Below are density of states near the Fermi level and work function of 7 films that contain oxygen. They come from r2SCAN+rVV10 calculations run in VASP. The crystal structures were relaxed beforehand with r2SCAN.

```
crystal       crystal structure    film  DOS within 0.2 eV of the Fermi level (states/eV per atom)  work function (eV)
LiFeO2(001)            I4_1/amd   6.1 Å                                                        0.2                4.54
LiTiO2(001)            I4_1/amd   6.3 Å                                                        0.3                2.23
Sr2CrO4(001)             I4/mmm  18.8 Å                                                        0.4                3.13
RuO2(001)                rutile   6.2 Å                                                        0.6                4.60
HfWO4(010)                 Cmmm  13.9 Å                                                        0.6                3.26
RuWO4(100)                 Cmmm  10.2 Å                                                        0.6                5.79
RhO2(110)                rutile   6.3 Å                                                        0.7                6.66
```

Where the work function is larger, the density of states near the Fermi level is usually higher too. One exception involves LiFeO2(001) and Sr2CrO4(001). Of the two, LiFeO2(001) has the larger work function, 4.54 eV to 3.13 eV. Its density of states near the Fermi level, at 0.2 states/eV per atom, is lower than the 0.4 states/eV per atom of Sr2CrO4(001). LiFeO2(001) and RuO2(001) have nearly the same work function, 4.54 eV and 4.60 eV. Their density of states near the Fermi level differs clearly: 0.2 states/eV per atom against 0.6 states/eV per atom.